# A worked example: band gaps in crystals that contain hafnium

We calculated the band gaps of 13 crystals that contain hafnium with SCAN, running the calculations in GPAW 26.7.0. The table gathers the results. Before these calculations, the crystal structures had been relaxed with a different method, LDA. One column needs no calculation at all: the mean atomic mass comes straight from the formula.

```
crystal            structure  mean atomic mass (u)  band gap (eV)
CaHfO3      cubic perovskite                  53.3           4.29
HfGeO3      cubic perovskite                  59.8           1.75
HfPbO3      cubic perovskite                  86.7           2.81
HfO2                fluorite                  70.2           4.34
LaHfPt2                 Amm2                 176.9           0.00
HfTa3Si4                Pmma                 104.2           0.00
HfSi7C8                 P3m1                  29.4           1.18
HfTaSi4                 F222                  78.6           0.00
Hf2NiPtSi4                Pm                  90.4           0.00
BaHfPt2                 Amm2                 176.5           0.00
Hf2Si                 I4/mcm                 128.4           0.00
HfO2                P4_2/nmc                  70.2           5.13
Mg2HfGeO6                 R3                  39.6           4.89
```

In this table, mean atomic mass and band gap tend to pull against each other, with a higher mean atomic mass in most cases pairing with a smaller band gap. HfO2 (P4_2/nmc) and HfSi7C8 run against this tendency. HfO2 (P4_2/nmc) has the higher mean atomic mass of the two (70.2 u and 29.4 u), while its band gap is larger (5.13 eV and 1.18 eV). Averaged over the 6 crystals that contain oxygen, the band gap is 3.87 eV, compared with 0.17 eV for the remaining crystals.